### Worked example: band gap and effective electron mass of crystals that contain zirconium

Using WC as implemented in FLEUR MaX-R8.1, the band gap and effective electron mass were calculated for 6 crystals that contain zirconium. The results are shown below. The structures were not relaxed with the same method: that step was done earlier with PBE. The mean atomic mass is not a result of the calculations. It follows directly from the chemical formula.

| crystal | structure | mean atomic mass (u) | band gap (eV) | electron mass (mₑ) |
|---|---|---|---|---|
| Sr2ZrHfO6 | I4/m | 54 | 3.790 | 0.672 |
| ZrTiGe2O6 | Fm-3m | 38 | 1.572 | 0.277 |
| Zr2Pb3O7 | I4/mmm | 76 | 2.025 | 0.408 |
| PbZrO3 | I4/mcm | 69 | 2.083 | 0.305 |
| ZrHf2TiO8 | P-4m2 | 52 | 2.270 | 1.289 |
| ZrHfO4 | P-4m2 | 56 | 4.214 | 0.856 |

In this set, no crystal has a band gap above that of ZrHfO4 (4.214 eV), and none has one below that of ZrTiGe2O6 (1.572 eV). As a rule, the effective electron mass and the band gap rise together here, although the rule need not hold for every pair. Not every pair follows this. Although Zr2Pb3O7 has a larger effective electron mass than PbZrO3 (0.408 mₑ against 0.305 mₑ), its band gap is smaller (2.025 eV against 2.083 eV). Averaged over the 3 crystals that contain hafnium, the band gap is 3.425 eV, against 1.893 eV for the remaining crystals.

With WC, calculated band gaps usually fall below the measured values.